The table lists the change in volume per atom, gap between filled and empty levels and distance to the site's neighbours of 8 germanium-doped crystals. All values were calculated with GFN1-xTB in tblite.

| crystal | crystal structure | defect | change in volume (%) | gap between filled and empty levels (eV) | mean distance to neighbours (Å) |
|---|---|---|---|---|---|
| BP | zinc blende | Ge-doped, cell of 32 atoms | 1.3 | 0.000 | 2.0605 |
| B5As2P3 | Imm2 | Ge-doped, cell of 30 atoms | 1.4 | 0.000 | 2.0596 |
| Si5SnN8 | Pm | Ge-doped, cell of 28 atoms | 1.4 | 1.652 | 1.9320 |
| B3AsP2 | Pmm2 | Ge-doped, cell of 24 atoms | 5.5 | 0.000 | 2.3476 |
| B3As2P | Imm2 | Ge-doped, cell of 30 atoms | 0.8 | 0.000 | 2.0623 |
| SiC7 | P-42m | Ge-doped, −1% biaxial strain in the (001) plane, cell of 32 atoms | 0.3 | 4.536 | 1.8248 |
| SiN2 | Pa-3 | Ge-doped, cell of 24 atoms | 1.8 | 3.548 | 2.0511 |
| Si5SnC6 | Cm | Ge-doped, cell of 24 atoms | 0.6 | 1.749 | 2.0003 |

Crystals with a larger gap between filled and empty levels mostly have a smaller distance to the site's neighbours. The trend has exceptions. One is Ge-doped SiN2. Its gap between filled and empty levels is 3.548 eV, above the 1.652 eV of Ge-doped Si5SnN8. But its distance to the site's neighbours, 2.0511 Å, is larger than the 1.9320 Å of Ge-doped Si5SnN8. Now group the crystals. Those that contain boron number 4. Their gap between filled and empty levels averages 0.000 eV, against 2.871 eV for the others.